The values in the table come from HSE06@PBE calculations in GPAW and give the maximum atomic spin moment and gap between filled and empty levels of 8 point defects in crystals that contain chlorine. A relaxation with PBEsol provides the crystal structures used here.

```
crystal     crystal structure                                                                 defect  max. spin moment of an atom (μB)  gap between filled and empty levels (eV)
Cs2LiInCl6              Fm-3m                                                                8.33% O                             0.491                                       2.6
LiCl                rock salt                                             Pt-doped, cell of 32 atoms                             0.668                                       2.3
CaCl2                    Pnnm                                                                12.5% S                             0.439                                       2.2
CsCl                CsCl type                                       F interstitial, cell of 33 atoms                             0.295                                       1.9
Rb2SnCl6                Fm-3m                                    Cl-on-Sn antisite, cell of 36 atoms                             0.183                                       1.4
CaH2CClO3                C2/m                                      Li interstitial, cell of 33 atoms                             0.108                                       1.1
Cs2SnCl6                Fm-3m                                           Cl vacancy, cell of 35 atoms                             0.203                                       0.9
Cs2ClF                   R-3m  F vacancy, −1.2% biaxial strain in the (0001) plane, cell of 27 atoms                             0.011                                       0.6
```

The table shows a general tendency for the maximum atomic spin moment to increase along with the gap between filled and empty levels, although not in every case. An exception is Cs2LiInCl6 with 8.33% O: its gap between filled and empty levels of 2.6 eV is larger than that of Pt-doped LiCl (2.3 eV), while its maximum atomic spin moment of 0.491 μB is smaller than that of Pt-doped LiCl (0.668 μB). Cs2LiInCl6 with 8.33% O has the largest gap between filled and empty levels in the table, 2.6 eV, and the F vacancy in Cs2ClF has the smallest, 0.6 eV.